## Crystals of four elements, calculated minimum direct gaps

The table lists 17 crystals of four elements with their minimum direct gaps, calculated with PBEsol+D3(BJ) in GPAW. The crystal structures had been relaxed beforehand with PBE+D3(BJ). Unlike the other columns, the mean atomic mass is fixed by the formula.

| crystal | minimum direct gap (eV) | mean atomic mass (u) |
|---|---|---|
| CaMgCd2Cl8 (P2/m) | 3.7 | 47.7 |
| RbKBr2O8 (R3m) | 2.9 | 34.4 |
| AlAgBr2Cl2 (Cm) | 2.4 | 60.9 |
| SbAsI3Cl3 (P3) | 2.4 | 85.5 |
| Cd3HgBr3Cl5 (Cm) | 2.3 | 79.6 |
| BiSbI3Cl3 (P3) | 2.1 | 102.2 |
| AlCuBr2Cl2 (Cm) | 1.5 | 53.5 |
| K4SrSe2F2 (P4/mmm) | 1.3 | 48.9 |
| CdHgI2Br2 (P-4m2) | 1.2 | 121.1 |
| AlGa4In3S8 (P3m1) | 1.1 | 56.7 |
| Bi2TeSeS (R3m) | 0.8 | 131.3 |
| GaBAsN (P-6m2) | 0.7 | 42.4 |
| LuAgPF (R3m) | 0.6 | 83.2 |
| In3SbSe4S2 (Cm) | 0.6 | 84.6 |
| BiSbTe2S (R3m) | 0.4 | 123.6 |
| GaIn3Se3S (Pm) | 0.3 | 85.4 |
| Al2InBN4 (Amm2) | 0.2 | 29.5 |

The largest minimum direct gap in the table is found for CaMgCd2Cl8 (3.7 eV), the smallest for Al2InBN4 (0.2 eV). No tendency linking the minimum direct gap to the mean atomic mass can be made out from these values.